**Worked example with point defects in crystals that contain gallium: defect formation energy and maximum shift of a host atom**

Here we look at 11 point defects in crystals that contain gallium. For each one, the table gives the defect formation energy and maximum shift of a host atom as calculated with PET-OMat-S+D3(BJ) using UPET.

```
crystal       crystal structure                                                                    defect  defect formation energy (eV)  max. shift of a host atom (Å)
Al2GaB3N6                    Cm                                 B vacancy (site 3 of 3), cell of 35 atoms                          5.82                            0.6
GaInN2                     P3m1  H interstitial, −1% biaxial strain in the (0001) plane, cell of 37 atoms                          0.63                            0.6
Ga3AsP2                      Cm                                 P vacancy (site 3 of 4), cell of 23 atoms                          3.29                            0.5
Sc2Zn2GaInO8                 Cm                                Sc vacancy (site 1 of 2), cell of 27 atoms                         12.01                            0.4
Al2GaIn2P5                   Cm                       P vacancy (next to 2 Al and 2 Ga), cell of 29 atoms                          3.66                            0.3
GaInTe2                       –                 In-on-Te antisite (next to 3 Ga), sheet, cell of 36 atoms                          1.89                            0.3
V3Ga3N8                      Pm                                 N vacancy (site 5 of 8), cell of 27 atoms                          1.89                            0.2
Al3Ga2As2P3                  Cm                         As-on-Al antisite (next to 4 P), cell of 30 atoms                          2.61                            0.1
Ga3SbAs2                   P3m1                                         Ga interstitial, cell of 25 atoms                          1.70                            0.1
AlGa2AsP2                  P3m1                As-on-Ga antisite (next to 3 As and 1 P), cell of 24 atoms                          2.08                            0.1
GaAlN2                     P3m1                       N vacancy (next to 1 Al and 3 Ga), cell of 31 atoms                          3.40                            0.1
```

The highest defect formation energy belongs to the Sc vacancy in Sc2Zn2GaInO8, at 12.01 eV. At the other end sits the H interstitial in GaInN2, whose defect formation energy of 0.63 eV is the lowest in the table. Next, look at defect formation energy against maximum shift of a host atom. Here the values do not follow any clear pattern. All defects here are neutral. Their energies refer to atoms exchanged with the pure elements.